The following table collects calculated maximum zone-centre phonon frequency without LO shift and elastic constant C11 for 17 crystals of four elements. We obtain them with PET-OMAD-S in UPET.

| crystal | structure | max. phonon at Γ, no LO shift (cm⁻¹) | C11 (GPa) |
|---|---|---|---|
| Cs2SnPbI6 | P4/m | 109.47 | 20.81 |
| ZnHgTeSe | R3m | 175.33 | 67.23 |
| Ga2In3Sb4As | R3m | 235.30 | 77.94 |
| ZrZnCu2Se4 | I-4 | 261.18 | 79.42 |
| ZrTaV2Ge2 | P4mm | 305.43 | 193.24 |
| Ga2In2Sb3P | R3m | 328.02 | 74.04 |
| AlIn6As2P5 | I4mm | 373.70 | 124.31 |
| Al7Cu3Ir2Ru2 | P4mm | 410.47 | 251.88 |
| TlAu3IN | P3m1 | 500.12 | 53.11 |
| Hf2NbC2N | P3m1 | 644.43 | 465.42 |
| Zr3HfC3N | R3m | 660.21 | 423.54 |
| Hf2TiC2N | P3m1 | 663.39 | 463.55 |
| Al5GaAs2N4 | P3m1 | 694.27 | 172.55 |
| Ti2Ta2VC5 | R-3m | 707.45 | 496.40 |
| Al2Ga3InN6 | R3 | 714.62 | 318.10 |
| Ta2NbSi3C6 | P3m1 | 804.79 | 347.45 |
| Na2TiMoO6 | R3 | 896.72 | 199.37 |

Of all entries, Na2TiMoO6 has the highest maximum zone-centre phonon frequency without LO shift, at 896.72 cm⁻¹, and Cs2SnPbI6 the lowest maximum zone-centre phonon frequency without LO shift, at 109.47 cm⁻¹. When we move to crystals whose elastic constant C11 is higher, the maximum zone-centre phonon frequency without LO shift mostly becomes higher too.

Hf2NbC2N runs against this tendency: its elastic constant C11 is higher than that of Na2TiMoO6 (465.42 GPa against 199.37 GPa), yet its maximum zone-centre phonon frequency without LO shift is lower (644.43 cm⁻¹ against 896.72 cm⁻¹). Compare ZrZnCu2Se4 with TlAu3IN as well. Here the higher elastic constant C11 belongs to ZrZnCu2Se4 (79.42 GPa, while TlAu3IN has 53.11 GPa), and still ZrZnCu2Se4 shows a lower maximum zone-centre phonon frequency without LO shift, namely 261.18 cm⁻¹ against 500.12 cm⁻¹. If we average over the 3 crystals that contain titanium, we obtain a maximum zone-centre phonon frequency without LO shift of 755.85 cm⁻¹. The remaining crystals give 444.10 cm⁻¹.